### The elastic constant C13, volume per atom and elastic constant C11 of crystals of space group R3m

This table covers 14 crystals of space group R3m. For each, the elastic constant C13, volume per atom and elastic constant C11 were computed with PET-OMAD-S. UPET was used.

| crystal | C13 (GPa) | volume per atom (Å³) | C11 (GPa) |
|---|---|---|---|
| Zr3Ta2Nb2N7 | 216.2 | 11.01 | 425 |
| TiTa2NbC4 | 199.0 | 10.71 | 474 |
| HfVCN | 163.7 | 10.19 | 486 |
| Ta3Al2Si2C3 | 107.3 | 12.71 | 311 |
| CaZrPN | 76.3 | 16.38 | 188 |
| LuScPt2Bi2 | 67.7 | 23.07 | 161 |
| Si4GeCN8 | 63.4 | 8.51 | 507 |
| MgReAs2 | 43.3 | 23.28 | 122 |
| SiGePbC | 41.0 | 19.68 | 143 |
| Zn3Cd3HgSe7 | 37.4 | 25.69 | 83 |
| ZrZnSb2 | 36.8 | 30.59 | 48 |
| In8As4P3N | 35.9 | 25.35 | 103 |
| Cd8Te3Se4S | 33.4 | 29.88 | 70 |
| Si3Sn2Pb3 | 26.9 | 30.80 | 72 |

In most cases, a higher elastic constant C11 goes with a smaller volume per atom. Exceptions may occur. One exception is LuScPt2Bi2 compared with SiGePbC: LuScPt2Bi2 has the higher elastic constant C11 of the two (161 GPa against 143 GPa), yet its volume per atom is larger (23.07 Å³ against 19.68 Å³). These results do not establish that all of the crystals can be made. Some exist only on paper.